The data cover 13 crystals that contain caesium. Their band gaps were computed in GPAW 26.7.0 at the HSE06@PBE level. Atomic positions and cells were relaxed beforehand with PBE. Unlike the other columns, the mean atomic mass is fixed by the formula. Not every crystal listed here is known to be synthesizable. Some exist only as calculated structures.

| crystal | structure | band gap (eV) | mean atomic mass (u) |
|---|---|---|---|
| Cs2RbF3 | I4/mmm | 7.2 | 68 |
| Cs3K3Br2O2 | Fmmm | 1.9 | 71 |
| CsGeI3 | P2_1/m | 3.1 | 117 |
| Cs2SrZnBr6 | I4/m | 4.0 | 90 |
| Cs2S | P6_3/mmc | 3.1 | 99 |
| CsBiF6 | R-3 | 5.1 | 57 |
| CsLi2I3 | Immm | 4.5 | 88 |
| CsLuS2 | R-3m | 3.1 | 93 |
| CsRbPdBiAs | Amm2 | 1.1 | 122 |
| Cs2AgBi | Cmcm | 1.2 | 146 |
| Cs5AuSb2 | R-3m | 1.3 | 138 |
| CsNaI2 | P-3m1 | 4.4 | 102 |
| CsHf2AlS5O | Amm2 | 2.0 | 69 |

Among these crystals, the band gap is largest for Cs2RbF3 (7.2 eV). It is smallest for CsRbPdBiAs (1.1 eV). The band gap and the mean atomic mass tend to move in opposite directions. Where the band gap is larger, the mean atomic mass is mostly lower. CsNaI2 and Cs3K3Br2O2 go against this tendency. CsNaI2 has the larger band gap of the two (4.4 eV against 1.9 eV). Yet its mean atomic mass is higher (102 u against 71 u).